Using GPAW 26.7.0 and PBE, we calculated the effective hole mass and effective electron mass of 11 sheets that contain antimony, and the table that follows lists them for each crystal.

| crystal | hole mass (mₑ) | electron mass (mₑ) |
|---|---|---|
| Sb4Te3Se3 | 0.20 | 0.1 |
| YSnSbTe4 | 0.22 | 0.2 |
| ScGeSbTe4 | 0.29 | 0.4 |
| SbAsTe2Se | 0.34 | 0.1 |
| InSbSe3 | 0.39 | 0.1 |
| GeSnSb4Te8 | 0.41 | 0.1 |
| Ge2SnSb6Te6Se6 | 0.57 | 0.1 |
| Sb2Se3 | 0.58 | 0.1 |
| Sb2Te3 | 0.75 | 0.1 |
| BiSb3S6 | 1.58 | 0.2 |
| SbI3 | 1.72 | 0.5 |

Knowing the effective hole mass of a crystal here tells you little about its effective electron mass, since the two show no clear connection. The effective hole mass ranges from 0.20 mₑ for Sb4Te3Se3 up to 1.72 mₑ for SbI3.